## A look at shear modulus, formation energy and transverse speed of sound in crystals that contain magnesium

Here are 14 crystals that contain magnesium, each with its shear modulus, formation energy and transverse speed of sound. The numbers come from calculations with SevenNet-l3i5, run in SevenNet.

| crystal | shear modulus (GPa) | formation energy (eV/atom) | transverse speed of sound (km/s) |
|---|---|---|---|
| Mg2Bi (I4/mmm) | 8.9 | -0.03 | 1.3 |
| MgGaIn2 (I-4m2) | 2.0 | -0.02 | 0.6 |
| Mg2ZnCdO4 (R3m) | 66.0 | -1.90 | 3.4 |
| Mg3ZnSe4 (Cm) | 17.3 | -1.11 | 2.2 |
| MgZnSe2 (Cmmm) | 11.8 | -0.93 | 1.7 |
| Mg3ZnF8 (Cmmm) | 45.6 | -3.27 | 3.6 |
| Rb2LuYMg8Sb8 (C2/m) | 17.4 | -0.54 | 2.0 |
| MgPtSb (half-Heusler) | 28.3 | -0.72 | 1.8 |
| Mg3CdHg2Te6 (Pm) | 11.2 | -0.57 | 1.5 |
| Mg6TeS5 (P3m1) | 18.2 | -1.30 | 2.7 |
| RbKMg2F6 (Fm-3m) | 41.7 | -3.31 | 3.5 |
| Mg4ScNbO8 (I-4) | 29.0 | -2.69 | 3.1 |
| Mg4Zn2CdO7 (C2/m) | 73.1 | -2.02 | 3.8 |
| Sr3MgNb2O9 (P-3m1) | 64.7 | -2.86 | 3.6 |

- Look down the table, and a pattern appears. A higher shear modulus generally goes with a higher transverse speed of sound.
- Mg2ZnCdO4 and Mg3ZnF8 break the pattern. The shear modulus of Mg2ZnCdO4, 66.0 GPa, is higher than the 45.6 GPa of Mg3ZnF8. Even so, its transverse speed of sound is lower: 3.4 km/s against 3.6 km/s.
- MgPtSb and Mg3ZnSe4 likewise do not fit. The shear modulus of MgPtSb (28.3 GPa) is higher than that of Mg3ZnSe4 (17.3 GPa). The transverse speed of sound of MgPtSb (1.8 km/s) is nevertheless lower than that of Mg3ZnSe4 (2.2 km/s).
- The shear modulus spans a range from 2.0 GPa for MgGaIn2 to 73.1 GPa for Mg4Zn2CdO7.